**Ionisation energy, minimum direct gap and mean nearest-neighbour distance of films that contain oxygen from calculation**

For 10 films that contain oxygen, we calculated the ionisation energy, minimum direct gap and mean nearest-neighbour distance with RPBE, using SIESTA 5.4.2. The results are given below.

```
crystal	crystal structure	film	ionisation energy (eV)	minimum direct gap (eV)	mean nearest-neighbour distance (Å)
Zr3Hf3Se4O8(001)	–	8 Å, Se at the surface	6.301	1.6	2.22
In2O3(10-11)	R-3c	4.6 Å	5.686	1.0	2.13
SnO2(001)	–	8 Å, Sn at the surface	6.162	0.4	2.04
ZrHfO4(001)	–	8 Å, O at the surface	6.076	3.4	2.03
Hf2Sn3O10(001)	–	8 Å, Hf at the surface	4.868	1.2	2.01
Ta2O5(010)	Cmmm	13.1 Å	5.324	1.9	1.95
TiO2(100)	P4_2/mnm	9.2 Å	7.294	2.4	1.86
GeO2(0001)	P3_221	9.6 Å	8.047	3.4	1.79
SiGeO4(110)	I4_1md	4.3 Å	8.444	2.8	1.77
SiO2(100)	rutile	4.2 Å	8.774	4.5	1.72
```

The mean nearest-neighbour distance mostly decreases as the minimum direct gap increases. ZrHfO4(001) departs from this trend. Its minimum direct gap is larger than that of TiO2(100) (3.4 eV against 2.4 eV), yet its mean nearest-neighbour distance is larger (2.03 Å against 1.86 Å). Of the crystals in the table, Zr3Hf3Se4O8(001) has the largest mean nearest-neighbour distance (2.22 Å) and SiO2(100) the smallest mean nearest-neighbour distance (1.72 Å).